**Net spin moment per atom and surface energy for a set of films with (111) faces**

This entry covers 9 films with (111) faces. Their net spin moment per atom and surface energy were calculated with PBE, using VASP.

```
crystal     crystal structure    film  net moment per atom (μB)  surface energy (J/m²)
Ni3Pt(111)         Cu3Au type   6.3 Å                       0.7                   1.76
CeB6(111)               Pm-3m  11.9 Å                       0.1                   1.53
Fe3Ni(111)         Cu3Au type   6.2 Å                       2.2                   2.12
Fe3Si(111)         Cu3Au type   8.3 Å                       1.7                   1.86
Fe(111)                   bcc   7.4 Å                       2.6                   2.68
Co3Ag(111)         Cu3Au type   4.3 Å                       1.4                   1.32
VPt3(111)          Cu3Au type   9.1 Å                       0.2                   1.69
Co(111)                 Fd-3m   9.4 Å                       1.7                   2.39
InNi3(111)         Cu3Au type   6.5 Å                       0.2                   1.27
```

A larger net spin moment per atom usually goes with a higher surface energy here. This is a tendency, not a strict rule. Co3Ag(111) has a larger net spin moment per atom than VPt3(111), at 1.4 μB against 0.2 μB. Yet its surface energy is lower, at 1.32 J/m² against 1.69 J/m².